We run LDA calculations in VASP on 11 crystals that contain niobium and collect their mean nearest-neighbour distance and density in the table below. One column is not a calculated result: the mean atomic mass, which we read off the formula.

\begin{tabular}{lrrrr}
\hline
crystal & structure & mean atomic mass (u) & mean nearest-neighbour distance (Å) & density (g/cm³) \\
\hline
YNbSi2O8 & I-4 & 30 & 1.7315 & 5.23 \\
NbCr2WN2 & P4/nmm & 68 & 2.0381 & 10.71 \\
Sr2NbGaO6 & P4/mmm & 43 & 2.0801 & 5.97 \\
NbRuN2 & P2/m & 55 & 2.0978 & 9.41 \\
Nb4Mo2C3N3 & P3m1 & 53 & 2.1622 & 8.55 \\
HfNb5N6 & C2/m & 61 & 2.1650 & 9.59 \\
SrNbPS6 & P312 & 45 & 2.3313 & 3.37 \\
TaNbNi12Mo2 & Pmm2 & 73 & 2.4548 & 10.69 \\
NbMn2 & P6\_3/mmc & 68 & 2.4661 & 9.00 \\
NbW2MoSi8 & P2/m & 65 & 2.6020 & 8.03 \\
NbRu & CsCl type & 97 & 2.7032 & 10.59 \\
\hline
\end{tabular}

NbCr2WN2 has the highest density in the table, 10.71 g/cm³, and SrNbPS6 has the lowest, 3.37 g/cm³. When the mean atomic mass goes up, the density mostly goes up with it. Not every pair follows it. NbMn2 has a mean atomic mass of 68 u and HfNb5N6 one of 61 u, but the density of NbMn2 is 9.00 g/cm³, which is lower than the 9.59 g/cm³ of HfNb5N6. More room per atom explains it. NbMn2 has 12.47 Å³ per atom and HfNb5N6 has 10.50 Å³. With density equal to mean atomic mass over volume per atom, that is enough to make NbMn2 less dense, even though its atoms are heavier.

LDA tends to underestimate volumes a little, and that pushes the densities slightly above measured values.